## Computed band gaps across crystals that contain yttrium

For 13 crystals that contain yttrium, the table gives band gaps. The values come from PW91 calculations that I run in GPAW 26.7.0. The structures come from an earlier relaxation with PBEsol, not with the method used here. No calculation goes into the mean atomic mass. The formula fixes it.

```
crystal        structure  mean atomic mass (u)  band gap (eV)
Y2HfTiO7              Cm                    47            4.3
YTaO4               C2/c                    56            4.0
LaYSc2O6          P4/mmm                    41            2.6
YTaO4              P-4m2                    56            2.4
YNbO4              P-4m2                    41            1.7
YSc2Ga3N6             Cm                    39            1.0
YAlSe3              R-3c                    71            0.7
Y3Sb2P              Immm                    90            0.0
YSn3          Cu3Au type                   111            0.0
Y2MgGe2           P4/mbm                    69            0.0
YMnSi             P4/nmm                    57            0.0
YScTa2Ga4As4        C222                    90            0.0
YP             rock salt                    60            0.0
```

On the whole, the band gap falls as the mean atomic mass rises: where the mean atomic mass is higher, the band gap tends to be smaller. Against this tendency, YTaO4 (C2/c) has a higher mean atomic mass than YSc2Ga3N6 (56 u against 39 u) and yet a larger band gap (4.0 eV against 1.0 eV).

YAlSe3 and YMnSi break the trend too: YAlSe3 has the higher mean atomic mass (71 u against 57 u), yet its band gap of 0.7 eV is larger than the 0.0 eV of YMnSi. Of the crystals in the table, 5 contain oxygen. Their mean band gap is 3.0 eV, against 0.2 eV for the others.